Calculated lattice parameter b and lattice parameter a of crystals of space group Imm2 that contain sulfur

For 10 crystals of space group Imm2 that contain sulfur I have computed the lattice parameter b and lattice parameter a with PBE+D3(BJ), using the unnamed plane-wave code. The results are collected in the table below.

\begin{tabular}{lrr}
\hline
crystal & b (Å) & a (Å) \\
\hline
Zr3SnS8 & 23.9440 & 3.5694 \\
Nb3SnS8 & 23.7902 & 3.3881 \\
W3SnS8 & 23.9471 & 3.2328 \\
Mo3SnS8 & 23.8289 & 3.2271 \\
NbMo3S8 & 23.8542 & 3.1915 \\
TaWMo2S8 & 23.9673 & 3.1913 \\
NbWMo2S8 & 23.9207 & 3.1909 \\
W3MoS8 & 24.2521 & 3.1533 \\
VWMo2S8 & 23.8037 & 3.1489 \\
VMo3S8 & 23.7194 & 3.1475 \\
\hline
\end{tabular}

For these crystals, lattice parameter a and lattice parameter b seem to vary independently of one another. I have separated the 7 crystals that contain molybdenum from the rest. Their mean lattice parameter a is 3.1786 Å, against 3.3968 Å for the others. No crystal in the table exceeds Zr3SnS8 in lattice parameter a (3.5694 Å), and none falls below VMo3S8 (3.1475 Å).